# Volume per atom and density calculated for crystals that contain aluminium

A table of 13 crystals that contain aluminium is given below, with the volume per atom and density of each. These quantities were computed with PET-OMAD-S, and UPET 0.3.1 was used for the calculations.

| crystal | volume per atom (Å³) | density (g/cm³) |
|---|---|---|
| HfAl2PbO6 (P4/mmm) | 10.1 | 8.820 |
| ScAl2BiN4 (R-3m) | 10.9 | 6.933 |
| GaAlN2 (P-4m2) | 10.9 | 4.737 |
| ScAlIn2N4 (R-3m) | 11.1 | 6.667 |
| AlWN (P4/nmm) | 12.1 | 10.288 |
| AlRu3Si2 (P-3m1) | 12.5 | 8.584 |
| Al3Ru4Si (Im-3m) | 12.8 | 8.296 |
| AlNi2As (Pmn2_1) | 13.0 | 6.991 |
| AlGa3As2P2 (Cm) | 21.5 | 4.335 |
| Al6SbAs4P (R3) | 23.4 | 3.640 |
| AlInAsP (Pm) | 24.0 | 4.278 |
| Al3GaSbAs3 (R3m) | 24.3 | 4.241 |
| Al5InSb6 (Pm) | 29.9 | 4.530 |

A higher density mostly goes with a smaller volume per atom in this table, but not in every case. Not all crystals follow the trend, as Al3Ru4Si and GaAlN2 show. The density is higher for Al3Ru4Si (8.296 g/cm³ versus 4.737 g/cm³), but the volume per atom of Al3Ru4Si, 12.8 Å³, is larger than that of GaAlN2, 10.9 Å³. Why is Al3Ru4Si denser than GaAlN2 when its atoms occupy more space? The atoms of Al3Ru4Si are heavier on average (64.16 u compared with 31.18 u), and this outweighs the larger volume. Another exception is seen when AlRu3Si2 is compared with ScAl2BiN4. Although the density of AlRu3Si2 is higher (8.584 g/cm³ versus 6.933 g/cm³), the volume per atom of AlRu3Si2 is larger, with 12.5 Å³ against 10.9 Å³. The higher density of AlRu3Si2 may seem surprising, since its volume per atom is larger than that of ScAl2BiN4. The reason is that its atoms are heavier on average, 64.39 u against 45.49 u. The table can be split into the 3 crystals that contain antimony and the rest. The mean volume per atom is 25.9 Å³ for the first group and 13.9 Å³ for the second.